With PBEsol in Quantum ESPRESSO 7.5, the formation energy and density of states near the Fermi level were calculated for 15 crystals of two elements. The table collects the results. Of the listed quantities, only the mean atomic mass is not a calculated result, since the formula fixes it.

| crystal | structure | formation energy (eV/atom) | mean atomic mass (u) | DOS within 0.2 eV of the Fermi level (states/eV per atom) |
|---|---|---|---|---|
| Si4C | R3m | 0.254 | 24.87 | 0.144 |
| SrSi2 | I4_1/amd | -0.434 | 47.93 | 0.273 |
| ZnAu5 | R32 | -0.081 | 175.04 | 0.283 |
| Al7Rh | Pmmm | -0.261 | 36.47 | 0.319 |
| CuGe | P2_13 | 0.174 | 68.09 | 0.350 |
| Cu2Pt | P-3m1 | -0.092 | 107.39 | 0.360 |
| AlSi | Cmmm | 0.197 | 27.53 | 0.414 |
| PtBi2 | I4/mmm | -0.112 | 204.35 | 0.439 |
| PdSe | NiAs type | -0.294 | 92.70 | 0.462 |
| Ni2Si | P6_3/mmc | -0.564 | 48.49 | 0.555 |
| CrSn2 | P6_422 | 0.335 | 96.47 | 0.701 |
| Cr2Mo5 | Fmmm | 0.076 | 83.39 | 0.735 |
| MnFe7 | Cmmm | 0.019 | 55.73 | 0.993 |
| Ta2Ni | antifluorite | 0.356 | 140.20 | 1.207 |
| Ba2Mg | I4/mcm | 0.017 | 99.66 | 1.510 |

At the top end of the formation energy range stands Ta2Ni with 0.356 eV/atom. The bottom end is Ni2Si with -0.564 eV/atom. Knowing the formation energy of a crystal here says little about its density of states near the Fermi level.